Listed here are 18 crystals that contain hydrogen with their mean nearest-neighbour distance and formation energy, all calculated with PBEsol using GPAW 26.7.0.

| crystal | structure | mean nearest-neighbour distance (Å) | formation energy (eV/atom) |
|---|---|---|---|
| Cs5KTe2H2 | I4/mmm | 3.0472 | -0.6903 |
| ScTiH4 | R-3m | 1.9208 | -0.6632 |
| GaH2F | P4/mmm | 1.7915 | -0.6624 |
| BaAlGeH | P3m1 | 2.1532 | -0.5552 |
| SrCaH4 | P4/mmm | 2.3885 | -0.5494 |
| Ca2MgNi3H9 | P-3m1 | 1.8439 | -0.4464 |
| BaCuH3 | cubic perovskite | 2.0950 | -0.3504 |
| NaLi3H4 | Pmmm | 2.0482 | -0.3441 |
| SrReH9 | P6_3/mmc | 1.7691 | -0.3228 |
| ZrH4 | Cmcm | 1.9363 | -0.2079 |
| LiAgPtH2 | C2/c | 1.8031 | -0.2054 |
| NiH | rock salt | 1.8366 | -0.1344 |
| KAl2TlH8 | Cmmm | 1.8926 | -0.0445 |
| CdPtH6 | R-3 | 1.6898 | 0.0409 |
| MgAlHC | P4/mmm | 2.1395 | 0.1081 |
| GaBiTe2H2 | Pmm2 | 2.2161 | 0.1675 |
| CsAgH2 | R-3m | 2.4057 | 0.2749 |
| HgPb2H6 | I4/mmm | 2.0831 | 0.4285 |

Of the crystals listed, HgPb2H6 has the highest formation energy (0.4285 eV/atom) and Cs5KTe2H2 the lowest formation energy (-0.6903 eV/atom). Judged from this table, formation energy and mean nearest-neighbour distance are not related in any obvious manner.